The values in the table were obtained from PET-OMat-S calculations in UPET 0.3.1 and cover the formation energy and volume per atom of 15 crystals that contain ruthenium.

```
crystal              formation energy (eV/atom)  volume per atom (Å³)
CuRuBC (Amm2)                             0.447                 9.227
TiRuCN (P3m1)                            −0.200                10.172
Co2Ni2Ru (R-3m)                           0.115                11.614
Co5Ru3 (P-6m2)                            0.122                12.232
Ni3Pd2RuSi3 (Amm2)                       −0.569                12.563
CoRu3 (Cu3Au type)                        0.166                12.988
Al4NiRhRu2 (R-3m)                        −0.804                13.124
Nb2Co3Ru (P6_3/mmc)                      −0.162                13.377
CoRu7 (Pmmm)                              0.135                13.456
Fe2PdRu (P4/mmm)                          0.131                13.688
TaCo2Ru2Mo (Imm2)                         0.001                13.820
Ir2RuSi6 (I4/mmm)                        −0.435                15.594
Ru4GeSn (P-6)                             0.243                15.787
RuW7 (P-4m2)                              0.159                16.170
Nb8Ru (I4/mmm)                           −0.107                17.751
```

Nb8Ru gave the largest volume per atom of all the crystals listed (17.751 Å³), and CuRuBC gave the smallest volume per atom (9.227 Å³). Comparing the formation energy with the volume per atom gave no clear pattern for the crystals in the table. We did not determine whether every crystal in the list can be made. Some of them exist only on paper, and calculations of this kind do not decide the question.